Calculated density, minimum direct gap and mean nearest-neighbour distance for crystals that contain hydrogen

This page collects 18 crystals that contain hydrogen together with their density, minimum direct gap and mean nearest-neighbour distance, which we calculated with AM05 using SIESTA. The mean atomic mass is included for reference and is fixed by the formula, not by any calculation.

```
crystal           density (g/cm³)  minimum direct gap (eV)  mean nearest-neighbour distance (Å)  mean atomic mass (u)
BaSrH4 (P4/mmm)              3.39                      1.0                               2.5989                 38.16
Ba2PtH6 (Cmce)               6.23                      1.6                               2.0956                 52.87
YHSe (P-6m2)                 5.77                      1.8                               2.4423                 56.30
Li3AgH8N4 (I-4)              2.33                      2.1                               1.3278                 12.05
RbKH2 (P4/mmm)               2.06                      2.8                               2.9442                 31.65
LiH (rock salt)              0.81                      2.8                               2.0110                  3.97
SrH2 (fluorite)              2.98                      2.8                               2.5314                 29.88
KH (rock salt)               1.44                      3.3                               2.8485                 20.05
LiHS (Pcca)                  1.37                      3.4                               1.7601                 13.34
LiHS (Ama2)                  1.37                      3.4                               1.7592                 13.34
LiHS (Pmc2_1)                1.37                      3.4                               1.7602                 13.34
NaHO (R3m)                   2.19                      3.4                               1.3944                 13.33
RbNaHI (P4mm)                2.83                      3.6                               2.6805                 59.09
K2PtH6 (Fm-3m)               3.41                      4.1                               1.9284                 31.04
MgH2 (rutile)                1.42                      4.3                               1.9396                  8.77
RbZn2BH2O3 (R32)             3.45                      4.5                               1.6454                 30.78
CsPH2O4 (P2_1/m)             3.26                      5.5                               1.4775                 28.74
MgH4Cl2O2 (C2/m)             1.80                      5.7                               1.3603                 14.58
```

Crystals with a higher density mostly have a higher mean atomic mass as well, although the trend is not strict. RbZn2BH2O3 and RbNaHI break the pattern: RbZn2BH2O3 has the higher density of the two (3.45 g/cm³ versus 2.83 g/cm³), and still its mean atomic mass (30.78 u) is lower than that of RbNaHI (59.09 u). Because density is the mean atomic mass over the volume per atom, the roomier packing of RbNaHI (34.691 Å³ per atom, against 14.825 Å³ for RbZn2BH2O3) accounts for its lower density, even though its atoms are heavier. Li3AgH8N4 and KH also go against the tendency. The density of Li3AgH8N4 is higher at 2.33 g/cm³, compared with 1.44 g/cm³ for KH, but its mean atomic mass is lower, 12.05 u against 20.05 u. KH ends up less dense than Li3AgH8N4 even though its atoms are heavier. The explanation lies in the volume per atom, 23.112 Å³ for KH against 8.584 Å³ for Li3AgH8N4, because density is the mean atomic mass divided by that volume. Averaged over the 5 crystals that contain lithium, the density is 1.45 g/cm³, compared with 3.09 g/cm³ for the rest. Looking at the density, the values span from 0.81 g/cm³ for LiH to 6.23 g/cm³ for Ba2PtH6.